### Crystals of the CsCl type: density of states near the Fermi level and Fermi velocity

The density of states near the Fermi level and Fermi velocity given here for 11 crystals of the CsCl type are computed values. They come from LDA calculations carried out with Elk 10.4.9. The crystal structures were relaxed beforehand with PBEsol. The mean atomic mass in the table comes from the formula alone. No calculation was needed for it.

<table>
<tr><th>crystal</th><th>DOS within 0.2 eV of the Fermi level (states/eV per atom)</th><th>mean atomic mass (u)</th><th>mean Fermi velocity (×10⁵ m/s)</th></tr>
<tr><td>ZrHf</td><td>1.689</td><td>134.86</td><td>4.114</td></tr>
<tr><td>ScPt</td><td>0.635</td><td>120.02</td><td>6.857</td></tr>
<tr><td>AgRu</td><td>1.436</td><td>104.47</td><td>3.777</td></tr>
<tr><td>LaZn</td><td>1.009</td><td>102.14</td><td>4.433</td></tr>
<tr><td>YAg</td><td>0.656</td><td>98.39</td><td>5.416</td></tr>
<tr><td>ZrCu</td><td>1.339</td><td>77.39</td><td>3.109</td></tr>
<tr><td>BaLi</td><td>1.336</td><td>72.14</td><td>3.945</td></tr>
<tr><td>AlRh</td><td>0.273</td><td>64.95</td><td>5.623</td></tr>
<tr><td>LiAg</td><td>0.297</td><td>57.41</td><td>9.046</td></tr>
<tr><td>NaSr</td><td>0.766</td><td>55.30</td><td>6.044</td></tr>
<tr><td>VCr</td><td>0.813</td><td>51.47</td><td>5.158</td></tr>
</table>

Crystals with a higher Fermi velocity tend to have a lower density of states near the Fermi level. The trend is not strict. Compare ZrHf with ZrCu. The Fermi velocity is 4.114 ×10⁵ m/s for ZrHf and 3.109 ×10⁵ m/s for ZrCu. The density of states near the Fermi level, however, is 1.689 states/eV per atom for ZrHf and 1.339 states/eV per atom for ZrCu, so that of ZrHf is higher. Of all crystals listed, LiAg has the highest Fermi velocity (9.046 ×10⁵ m/s). ZrCu has the lowest Fermi velocity (3.109 ×10⁵ m/s).